Calculated distance to the site's neighbours and change in volume per atom for point defects in crystals that contain aluminium

Calculations with MACE-MPA-0 in MACE 0.3.16 provide the distance to the site's neighbours and change in volume per atom of 10 point defects in crystals that contain aluminium, which are given in the table below.

```
crystal     crystal structure                      defect  mean distance to neighbours (Å)  change in volume (%)
AlGaGeO5                   Pc  Cd-doped, cell of 32 atoms                           2.2662                 4.662
AlCuO2               P6_3/mmc  Zn-doped, cell of 32 atoms                           1.8768                 0.610
AlRh                CsCl type  Fe-doped, cell of 32 atoms                           2.5312                -0.787
Al5GaAs2P4                 Cm                       25% C                           2.0614                -7.393
Al13Os4                  C2/m                    3.85% Ga                           2.7502                 0.146
Al3InO6                    R3  Zn-doped, cell of 40 atoms                           2.1252                 1.973
AlInBN3                    Cm                    5.56% Si                           2.4595                 8.203
Al3Ir                P6_3/mmc                    16.7% Ga                           2.7719                 0.751
AlGa2AsP2                Imm2   O-doped, cell of 30 atoms                           2.3773                -1.557
MnAl2O4                spinel  Cu-doped, cell of 28 atoms                           2.0250                -0.796
```

Sorting the crystals by distance to the site's neighbours gives no recognizable order in the change in volume per atom. For the 4 crystals that contain oxygen, the distance to the site's neighbours averages 2.0733 Å, against 2.4919 Å for the other crystals.